Here are 7 films with (001) faces with their surface energy, mean nearest-neighbour distance, work function and density of states near the Fermi level. The values come from PW91 calculations run in SIESTA.

| crystal | crystal structure | film | surface energy (J/m²) | mean nearest-neighbour distance (Å) | work function (eV) | DOS within 0.2 eV of the Fermi level (states/eV per atom) |
|---|---|---|---|---|---|---|
| OsO2(001) | rutile | 6.4 Å | 2.110 | 1.8943 | 3.95 | 0.539 |
| Cr3S4(001) | C2/m | 16.2 Å | 1.412 | 2.3303 | 5.06 | 0.325 |
| PtSi(001) | Pnma | 12.0 Å | 1.530 | 2.4342 | 4.64 | 0.315 |
| ZrNi(001) | Cmcm | 4.1 Å | 2.034 | 2.4923 | 3.40 | 1.062 |
| Cu(001) | fcc | 8.9 Å | 1.757 | 2.5335 | 4.33 | 0.267 |
| TiW4(001) | C2/m | 8.2 Å | 3.849 | 2.6145 | 3.56 | 0.973 |
| WMo2(001) | Fmmm | 20.0 Å | 2.918 | 2.7140 | 4.15 | 0.740 |

The work function runs from 3.40 eV for ZrNi(001) up to 5.06 eV for Cr3S4(001). As a rule, though with exceptions, the density of states near the Fermi level is lower where the work function is larger. Cr3S4(001) and Cu(001) go against this. Cr3S4(001) has the larger work function of the two (5.06 eV against 4.33 eV), yet its density of states near the Fermi level is higher: 0.325 states/eV per atom against 0.267 states/eV per atom.